**Results for films with (001) faces that contain oxygen: surface energy and minimum direct gap**

The surface energy and minimum direct gap of 13 films with (001) faces that contain oxygen were computed at the PBEsol level with SIESTA. The table below gives the results.

```
crystal,crystal structure,film,surface energy (J/m²),minimum direct gap (eV)
NaClO4(001),Cmcm,14.2 Å,0.2,6.019
CsClO4(001),F-43m,8.1 Å,0.1,5.620
CsReO4(001),I4_1/amd,7.3 Å,0.2,4.300
HfGeO4(001),I4_1/a,10.5 Å,1.3,3.883
ZrO2(001),Pnma,14.5 Å,0.9,3.767
LaNbO4(001),I4_1/a,8.8 Å,0.8,3.750
YTaO4(001),P2_1,5.3 Å,2.0,3.257
ScTaO4(001),P2/c,5.1 Å,1.4,2.909
NaTaO3(001),Pnma,10.9 Å,1.2,2.846
Ba2TiO4(001),I4/mmm,13.5 Å,0.5,1.920
HfNb2O6(001),P4_2/mnm,4.5 Å,1.6,1.796
SiO2(001),P4_32_12,4.6 Å,1.5,1.606
SnO2(001),rutile,6.4 Å,1.8,0.554
```

Where the minimum direct gap was larger, the surface energy was usually lower. An exception appeared between HfGeO4(001) and Ba2TiO4(001). The minimum direct gap was 3.883 eV for HfGeO4(001) and 1.920 eV for Ba2TiO4(001), but the surface energy was 1.3 J/m² and 0.5 J/m², so the surface energy of HfGeO4(001) was higher. Averaged over the 3 crystals that contain tantalum, the surface energy was 1.5 J/m², against 0.9 J/m² for the rest.